A table of bulk modulus, shear modulus and band gap for crystals of space group Pm that contain selenium

For this table we took 8 crystals of space group Pm that contain selenium and ran PBEsol calculations in the unnamed code to get their bulk modulus, shear modulus and band gap.

<table>
<tr><th>crystal</th><th>bulk modulus (GPa)</th><th>shear modulus (GPa)</th><th>band gap (eV)</th></tr>
<tr><td>PdPt3TeSe3</td><td>104</td><td>17.7</td><td>0.000</td></tr>
<tr><td>InCuSeS</td><td>69</td><td>24.3</td><td>0.000</td></tr>
<tr><td>Zn2CdHgSe2S2</td><td>61</td><td>21.3</td><td>0.361</td></tr>
<tr><td>Zn2CdHgSe4</td><td>56</td><td>19.9</td><td>0.168</td></tr>
<tr><td>Mg8TeSeS6</td><td>52</td><td>16.1</td><td>1.952</td></tr>
<tr><td>Mg4TeSe2S</td><td>46</td><td>14.0</td><td>1.928</td></tr>
<tr><td>In4Se3S</td><td>32</td><td>19.4</td><td>0.383</td></tr>
<tr><td>Al4SeS3</td><td>31</td><td>15.1</td><td>1.661</td></tr>
</table>

As a tendency rather than a strict rule, the crystals with the larger band gaps had the lower bulk moduli. Take Mg8TeSeS6 and In4Se3S. Mg8TeSeS6 had a larger band gap (1.952 eV vs. 0.383 eV) but a higher bulk modulus (52 GPa vs. 32 GPa), which went against the trend. The 3 crystals that contain tellurium had a mean band gap of 1.293 eV, compared with 0.515 eV for the others.